For 12 crystals that contain oxygen, the table gives the band gap and net spin moment per atom as calculated with r2SCAN in the unnamed code. All crystal structures were relaxed beforehand with PBEsol. The mean atomic mass is not computed but derived from the chemical formula.

```
crystal        structure  mean atomic mass (u)  band gap (eV)  net moment per atom (μB)
CdNi2O4           I4_1/a                    42           0.22                     0.286
MgCoPt2O4           P2/m                    67           0.00                     0.082
Mn2P2O7             C2/m                    26           2.85                     0.909
AlFeO3               R32                    26           0.96                     1.000
Ba2VFeO6            Pmm2                    48           0.00                     0.457
Ca2TiMn2O8          C2/m                    28           2.09                     0.462
FeHgPb2O4         P4/mmm                    92           0.00                     0.442
Pr2TiCdO6          Fm-3m                    54           0.00                     0.405
Nd2CoO4             Fmmm                    59           0.16                     0.000
Ti2CoNiO6             R3                    31           1.28                     0.500
ZrTi2NbGe4O16       I222                    34           0.00                     0.041
ScFeO3               R32                    30           1.13                     1.000
```

A higher mean atomic mass mostly goes with a smaller band gap. Against this tendency, Nd2CoO4 has a higher mean atomic mass than ZrTi2NbGe4O16 (59 u and 34 u) and still a larger band gap (0.16 eV and 0.00 eV).